# Values of minimum direct gap, density and volume per atom for crystals that contain strontium

Calculations with r2SCAN, performed in the unnamed code, provide the minimum direct gap, density and volume per atom of the 9 crystals that contain strontium shown below.

\begin{tabular}{lrrrr}
\hline
crystal & structure & minimum direct gap (eV) & density (g/cm³) & volume per atom (Å³) \\
\hline
Sr2TiSnO6 & I4/m & 3.61 & 5.8 & 12.58 \\
SrMoTeO6 & P312 & 1.39 & 5.1 & 14.79 \\
Sr2Nb2O7 & C2/m & 4.74 & 4.0 & 17.84 \\
BaSrZr2O6 & Pmm2 & 4.09 & 5.7 & 14.57 \\
Sr2LaNbO6 & Fm-3m & 3.62 & 5.2 & 15.94 \\
SrCaHf2O6 & Fm-3m & 4.33 & 7.0 & 13.79 \\
Sr2ZrPbO6 & Amm2 & 1.78 & 6.4 & 14.75 \\
SrCaO2 & R-3m & 4.12 & 4.3 & 15.43 \\
SrCa2As2 & P-3m1 & 2.30 & 3.4 & 30.60 \\
\hline
\end{tabular}

A trend linking the minimum direct gap to the volume per atom cannot be discerned among these values. Values of the minimum direct gap extend from 4.74 eV in the case of Sr2Nb2O7 to 1.39 eV in the case of SrMoTeO6.